Calculated mean nearest-neighbour distance, effective hole mass and effective electron mass of crystals that contain lead

The following values of mean nearest-neighbour distance, effective hole mass and effective electron mass were obtained from PBEsol calculations in VASP 6.6.1 for 7 crystals that contain lead.

| crystal | structure | mean nearest-neighbour distance (Å) | hole mass (mₑ) | electron mass (mₑ) |
|---|---|---|---|---|
| BaTiPb2O6 | P4mm | 2.117 | 1.62 | 0.252 |
| Cs2ZnPbBr6 | P4/mmm | 2.900 | 0.19 | 0.348 |
| Cu2GePbS4 | I-4 | 2.345 | 0.82 | 0.438 |
| Zr3PbO8 | Cmmm | 2.103 | 1.84 | 0.469 |
| Ba2ZrHf2TiPb2O12 | Fmmm | 2.194 | 0.55 | 0.779 |
| ZrTiPb2O6 | R3m | 2.057 | 0.62 | 1.191 |
| HfSi3PbO9 | P-6c2 | 1.732 | 1.11 | 1.598 |

As a general tendency, the effective electron mass is smaller where the mean nearest-neighbour distance is larger. One exception concerns Cu2GePbS4 and BaTiPb2O6. The mean nearest-neighbour distance is larger for Cu2GePbS4 (2.345 Å) than for BaTiPb2O6 (2.117 Å), while the effective electron mass of Cu2GePbS4, at 0.438 mₑ, is larger than that of BaTiPb2O6, at 0.252 mₑ.